Maximum shift of a host atom, defect formation energy and outward shift of the neighbours across point defects in crystals that contain strontium

Values for maximum shift of a host atom, defect formation energy and outward shift of the neighbours of 18 point defects in crystals that contain strontium come from MACE-MPA-0 calculations run in MACE 0.3.16.

\begin{tabular}{lrrrrr}
\hline
crystal & crystal structure & defect & max. shift of a host atom (Å) & defect formation energy (eV) & mean outward shift of neighbours (Å) \\
\hline
Sr2SeS & P4/nmm & Se vacancy (site 2 of 2), cell of 31 atoms & 0.1 & 4.743 & 0.02 \\
Sr2CaO3 & P-3m1 & O vacancy (next to 6 Sr), −2.4\% biaxial strain in the (0001) plane, cell of 23 atoms & 0.1 & 6.508 & 0.07 \\
Ba2SrSi6 & P-1 & Sr vacancy, cell of 35 atoms & 0.1 & 2.236 & 0.00 \\
SrAg2 & Imma & Ag vacancy, cell of 23 atoms & 0.1 & 0.731 & 0.01 \\
SrCaRu2O6 & Amm2 & O vacancy (site 2 of 4), cell of 29 atoms & 0.1 & 3.740 & 0.10 \\
SrMg2Sb2 & P-3m1 & Sb-on-Mg antisite, cell of 30 atoms & 0.1 & 1.954 & 0.12 \\
BaSr2Ti3O9 & P-3m1 & Sr vacancy, cell of 29 atoms & 0.1 & 8.106 & 0.04 \\
SrNi2Ge & P6\_3/mmc & Ni vacancy, cell of 31 atoms & 0.2 & 0.545 & -0.01 \\
BaSr4O5 & Immm & O vacancy (site 2 of 3), cell of 29 atoms & 0.2 & 5.656 & 0.13 \\
SrAg2Si2 & I4/mmm & Ag-on-Si antisite, cell of 25 atoms & 0.2 & 0.600 & 0.18 \\
Sr3TaAl3Si2O14 & P321 & O vacancy (next to 1 Al and 1 Ta), cell of 45 atoms & 0.2 & 6.259 & -0.08 \\
Sr2HfRuO6 & I4/m & Sr vacancy, cell of 29 atoms & 0.3 & 5.483 & 0.06 \\
SrLi4 & P6\_3/mmc & Li vacancy (next to 12 Li), cell of 29 atoms & 0.3 & 0.330 & -0.08 \\
NaSrAs & P-62m & Sr vacancy, cell of 26 atoms & 0.3 & 2.792 & -0.02 \\
SrTiGeO5 & P2\_1/c & O vacancy (site 4 of 5), cell of 31 atoms & 0.4 & 4.730 & 0.13 \\
SrRuO3 & Cmcm & Ru vacancy, cell of 29 atoms & 0.4 & 1.805 & 0.25 \\
Sr2TiSnO6 & I4/m & O vacancy (4-fold site), cell of 29 atoms & 0.5 & 4.027 & -0.01 \\
SrCaTi2O6 & I-42m & Ti-on-Ca antisite, cell of 40 atoms & 0.5 & 2.399 & -0.08 \\
\hline
\end{tabular}

Averaged over the 3 crystals that contain ruthenium, the outward shift of the neighbours is 0.14 Å, against 0.03 Å for the rest. In this set, the maximum shift of a host atom shows no clear trend with the outward shift of the neighbours. Defect energies here are for neutral defects, with atoms exchanged with the pure elements.